## Crystals that contain calcium: transverse speed of sound and shear modulus

This table holds transverse speed of sound and shear modulus for 9 crystals that contain calcium. The calculations used MACE-MPA-0 as implemented in MACE.

| crystal | structure | transverse speed of sound (km/s) | shear modulus (GPa) |
|---|---|---|---|
| CaLaAl2O6 | Fm-3m | 3.845 | 74 |
| Ca3MgSe4 | Imm2 | 2.143 | 14 |
| CaGe2 | I4/mmm | 1.697 | 13 |
| BaCaTi2O6 | Fm-3m | 4.648 | 106 |
| Ca2LiIn | Heusler | 2.506 | 18 |
| CaHfO3 | cubic perovskite | 3.702 | 88 |
| CaLa2MnO6 | R-3 | 2.623 | 40 |
| Ca2ScTaO6 | Pmm2 | 3.144 | 48 |
| CaLaPO | R-3m | 2.748 | 31 |

In transverse speed of sound, CaGe2 sits at the bottom with 1.697 km/s. BaCaTi2O6 sits at the top with 4.648 km/s. A higher shear modulus tends to go with a higher transverse speed of sound. Not all crystals follow this. CaHfO3 has a higher shear modulus than CaLaAl2O6, 88 GPa against 74 GPa. Its transverse speed of sound, 3.702 km/s, is still lower than the 3.845 km/s of CaLaAl2O6. The 6 crystals that contain oxygen have a mean transverse speed of sound of 3.452 km/s. For the others, the mean is 2.115 km/s.